The following table presents the substitution energy and change in volume per atom of 12 point defects in crystals that contain silicon, as calculated with PET-OMAD-S using UPET 0.3.1.

```
crystal,crystal structure,defect,substitution energy (eV),change in volume (%)
Ta5Si3,I4/mcm,"In-doped, cell of 32 atoms",2.2,1.61
SiC,P6_3mc,"Al-doped, cell of 32 atoms",1.5,1.01
SiGe7,P3m1,"Bi-doped, cell of 32 atoms",1.0,3.05
SrSi2,P4_132,"Pb-doped, cell of 24 atoms",0.9,3.69
ZnCu2SiSe4,I-4,"In-doped, cell of 32 atoms",0.9,2.01
Mo3Si5Ge,Fmm2,"As-doped, cell of 27 atoms",0.9,0.76
SiGe4,R-3m,"P-doped, cell of 70 atoms",0.3,0.04
Si3Ge,P2/m,"P-doped, cell of 32 atoms",0.2,-0.38
Si4Ge,Cm,"P-doped, cell of 30 atoms",0.2,-0.43
SiGe3,P2/m,"P-doped, cell of 32 atoms",0.2,-0.51
Y5Si3,P6_3/mcm,"Zr-doped, cell of 32 atoms",0.1,-1.47
Si4GeC3,P-4m2,"N-doped, cell of 32 atoms",-0.3,-0.36
```

The values of the substitution energy span the interval between -0.3 eV, found for N-doped Si4GeC3, and 2.2 eV, found for In-doped Ta5Si3. The table shows a tendency for the substitution energy to increase along with the change in volume per atom, such that crystals with a larger change in volume per atom mostly have a higher substitution energy.

One deviation concerns Pb-doped SrSi2 and In-doped Ta5Si3. The change in volume per atom is larger for Pb-doped SrSi2, at 3.69 % against 1.61 %, but the substitution energy of Pb-doped SrSi2, 0.9 eV, is lower than that of In-doped Ta5Si3, 2.2 eV. The 7 crystals that contain germanium have a mean substitution energy of 0.4 eV, while the remaining crystals have a mean of 1.1 eV.

The defects are treated as neutral, and their energies refer to the exchange of atoms with the pure elements.